**Distance to the site's neighbours and change in volume per atom computed for a set of point defects in crystals that contain scandium**

This table gives computed distance to the site's neighbours and change in volume per atom for 16 point defects in crystals that contain scandium. The calculations used PBE as implemented in Quantum ESPRESSO 7.5.

| crystal | crystal structure | defect | mean distance to neighbours (Å) | change in volume (%) |
|---|---|---|---|---|
| ScGaIn2O6 | R3 | Sn-doped, cell of 40 atoms | 2.124 | 2.54 |
| Sc2AlN3 | Immm | 16.7% C | 2.212 | 1.95 |
| ScInN2 | P4/mmm | Ti-doped, cell of 32 atoms | 2.219 | -0.92 |
| Sc5AlN6 | C2/m | 16.7% C | 2.261 | 2.06 |
| Y2Sc2Al3N7 | R-3m | 4.76% O | 2.291 | 0.22 |
| Sc3InN4 | P4/mmm | O-doped, cell of 32 atoms | 2.307 | -0.29 |
| Sc4InN5 | R-3m | 6.67% O | 2.308 | -0.27 |
| YSc2N3 | P-3m1 | 5.56% C | 2.320 | 0.64 |
| ScN | R-3m | 6.25% O, +2% biaxial strain in the (111) plane | 2.322 | -0.14 |
| ScAlCl6 | R-3 | Ti-doped, cell of 32 atoms | 2.420 | 1.16 |
| ScIr2 | cubic Laves | 25% Pt | 2.625 | 0.98 |
| Sc2GaN3 | Immm | 16.7% Si | 2.728 | 20.47 |
| ScAlN2 | R-3m | 25% Si | 2.750 | 16.89 |
| ScAgS2 | R3m | Sb-doped, cell of 28 atoms | 2.883 | 2.08 |
| NaScAg2As2 | P-62m | Zr-doped, cell of 36 atoms | 3.223 | 0.06 |
| Sc3In | P6_3/mmc | 16.7% Pb | 3.223 | 0.37 |

The change in volume per atom and the distance to the site's neighbours show no clear relation in this table.